**Minimum direct gap and effective electron mass of crystals that contain bismuth**

I ran PBE calculations in FLEUR for 7 crystals that contain bismuth, and the table gives the resulting minimum direct gap and effective electron mass. The crystal structures had been relaxed with LDA before these calculations. Unlike the other columns, the mean atomic mass came from the formula alone.

| crystal | structure | minimum direct gap (eV) | electron mass (mₑ) | mean atomic mass (u) |
|---|---|---|---|---|
| Rb2LiBiCl6 | P4/mmm | 1.5 | 0.206 | 60.0 |
| AgBiF4 | R-3m | 2.4 | 0.792 | 65.5 |
| Cs2RbBiF6 | Fm-3m | 5.0 | 0.960 | 67.4 |
| Cs2AgBiF6 | Fm-3m | 3.4 | 0.743 | 69.7 |
| Cs2InBiF6 | Fm-3m | 1.5 | 0.374 | 70.4 |
| Cs2TlBiF6 | Fm-3m | 2.5 | 0.428 | 79.3 |
| Bi2Se3 | Pnma | 1.0 | 0.266 | 131.0 |

The smallest effective electron mass belonged to Rb2LiBiCl6 (0.206 mₑ) and the largest effective electron mass to Cs2RbBiF6 (0.960 mₑ). Crystals with a larger minimum direct gap mostly had a larger effective electron mass as well. Rb2LiBiCl6 and Bi2Se3 did not fit this. The minimum direct gap of Rb2LiBiCl6 was larger (1.5 eV against 1.0 eV), but its effective electron mass was smaller, 0.206 mₑ against 0.266 mₑ.